### Band gap, electron affinity and mean nearest-neighbour distance: calculated values for films with (010) faces

The 14 films with (010) faces in this table are compared by band gap, electron affinity and mean nearest-neighbour distance. The calculations used r2SCAN and were run in the unnamed code.

| crystal | crystal structure | film | band gap (eV) | electron affinity (eV) | mean nearest-neighbour distance (Å) |
|---|---|---|---|---|---|
| Al2Ga2AsP3(010) | Cm | 7.9 Å | 1.58 | 4.143 | 2.3427 |
| SiO2(010) | Pna2_1 | 7.1 Å | 4.32 | 3.914 | 1.5746 |
| Sc2Ge2Te4Se(010) | Cm | 8.6 Å | 1.13 | 3.885 | 2.7049 |
| Sc2GeTe3Se(010) | Imm2 | 11.6 Å | 0.56 | 4.147 | 2.6967 |
| Zn2SiO4(010) | Pbam | 14.0 Å | 2.60 | 3.188 | 1.8340 |
| LaTaO4(010) | C2/c | 5.7 Å | 4.60 | 2.461 | 1.9334 |
| K4HfCS6(010) | Imm2 | 5.7 Å | 2.19 | 1.980 | 2.3806 |
| Na3Ag2Cl5(010) | Immm | 8.3 Å | 2.76 | 2.756 | 2.7506 |
| Cu2GeSe3(010) | Cc | 17.9 Å | 0.26 | 4.648 | 2.3750 |
| SrS3(010) | Aea2 | 4.0 Å | 1.85 | 3.032 | 2.3133 |
| Ba3P4(010) | Fdd2 | 18.3 Å | 0.62 | 2.250 | 2.6498 |
| OsP2(010) | Pnnm | 5.9 Å | 0.39 | 4.888 | 2.2420 |
| ZnGaAgSe3(010) | Cm | 8.0 Å | 1.98 | 3.899 | 2.4130 |
| KClO3(010) | P2_1/m | 8.4 Å | 5.65 | 1.211 | 1.7324 |

Of the crystals listed, OsP2(010) has the largest electron affinity, 4.888 eV, and KClO3(010) has the smallest, 1.211 eV. With some exceptions, the crystals with larger band gaps are those with smaller electron affinities. Compare SiO2(010) (band gap 4.32 eV, electron affinity 3.914 eV) with Ba3P4(010) (band gap 0.62 eV, electron affinity 2.250 eV). The band gap is larger for SiO2(010), but the electron affinity is larger, contrary to the tendency. The mean electron affinity is 4.145 eV for the 4 crystals that contain selenium and 2.982 eV for all others.